The density of states near the Fermi level and distance to the site's neighbours of point defects in crystals that contain selenium

Using GPAW, the density of states near the Fermi level and distance to the site's neighbours of 8 point defects in crystals that contain selenium were calculated with PBEsol. The results are set out in the table below.

\begin{tabular}{lrrrr}
\hline
crystal & crystal structure & defect & DOS within 0.4 eV of the Fermi level (states/eV per atom) & mean distance to neighbours (Å) \\
\hline
Sr5Si2Se & P4/mmm & 20\% La & 0.698 & 3.28 \\
TaSe2 & – & 7.14\% Cl, sheet & 0.604 & 2.55 \\
CuSe2 & Pa-3 & 12.5\% S & 0.562 & 2.39 \\
SnTeSe & – & 8.33\% As, sheet & 0.395 & 2.69 \\
GaInSe2 & P4/mmm & 25\% Si & 0.359 & 2.74 \\
Hf2TeSe2S & – & 25\% Nb, sheet & 0.353 & 2.63 \\
TiSnSe4 & – & 25\% In, sheet & 0.334 & 2.73 \\
GaTlTeSe & – & 25\% As, sheet & 0.148 & 2.66 \\
\hline
\end{tabular}

Knowing the distance to the site's neighbours of a crystal in this table tells us little about its density of states near the Fermi level. No crystal in the table exceeds Sr5Si2Se with 20% La in distance to the site's neighbours, which reaches 3.28 Å there, and none falls below CuSe2 with 12.5% S, at 2.39 Å.